# Crystals of space group Pmm2 that contain sulfur and their computed Young's modulus, bulk modulus, lattice parameter a and density

Here is what I got for 7 crystals of space group Pmm2 that contain sulfur. The table lists their Young's modulus, bulk modulus, lattice parameter a and density, all calculated with PET-OMat-S+D3(BJ) in UPET.

| crystal | Young's modulus (GPa) | bulk modulus (GPa) | a (Å) | density (g/cm³) |
|---|---|---|---|---|
| YAgTeS | 66.90 | 48 | 4.37 | 6.0 |
| WMo3S8 | 91.64 | 60 | 3.15 | 5.7 |
| Cd4Te3S | 35.79 | 43 | 4.49 | 5.6 |
| Cd4Te2SeS | 36.18 | 46 | 4.43 | 5.5 |
| ZnCd3Se2S2 | 48.47 | 57 | 4.12 | 5.1 |
| ZnCd3SeS3 | 51.03 | 59 | 4.10 | 4.9 |
| ZnCd3S4 | 53.06 | 62 | 4.04 | 4.7 |

In general, the lattice parameter a goes down as the bulk modulus goes up. Where the bulk modulus is higher, the lattice parameter a tends to be smaller. I'd point to ZnCd3S4 and WMo3S8 as one exception. The bulk modulus is 62 GPa for ZnCd3S4 and 60 GPa for WMo3S8, while the lattice parameter a is 4.04 Å for ZnCd3S4 and 3.15 Å for WMo3S8, so the lattice parameter a of ZnCd3S4 is larger despite its higher bulk modulus. Of all the entries, ZnCd3S4 comes out with the highest bulk modulus (62 GPa), while the lowest bulk modulus belongs to Cd4Te3S (43 GPa). I should add that a calculation like this does not show whether all of these crystals can be made, and some exist only on paper.